**Point defects in crystals that contain thorium: distance to the site's neighbours and change in volume per atom**

For 7 point defects in crystals that contain thorium, the table gives the distance to the site's neighbours and change in volume per atom as calculated in the unnamed code at the PBEsol level.

```
crystal,crystal structure,defect,mean distance to neighbours (Å),change in volume (%)
Th5Bi3,P6_3/mcm,16.7% Sn,3.4035,-0.434
ThSb2,Cmme,"Pb-doped, +1.5% biaxial strain in the (110) plane, cell of 24 atoms",3.2739,0.205
ThIrSi3,I4mm,"6.67% Ga, −2% biaxial strain in the (001) plane",2.5545,0.516
ThRhSi3,I4mm,"Al-doped, cell of 25 atoms",2.5122,0.683
Th3YP8,Pm,"As-doped, cell of 24 atoms",2.9255,0.723
ThWB4,Cmmm,"Ta-doped, cell of 24 atoms",2.4480,0.825
ThCr2B6,Immm,8.33% F,2.0681,3.818
```

Of all entries, ThCr2B6 with 8.33% F has the largest change in volume per atom (3.818 %) and Th5Bi3 with 16.7% Sn the smallest change in volume per atom (-0.434 %). Crystals with a larger change in volume per atom mostly have a smaller distance to the site's neighbours. The tendency does not hold for As-doped Th3YP8 and ThIrSi3 with 6.67% Ga. Although As-doped Th3YP8 has a larger change in volume per atom (0.723 % against 0.516 %), its distance to the site's neighbours of 2.9255 Å is larger than the 2.5545 Å of ThIrSi3 with 6.67% Ga.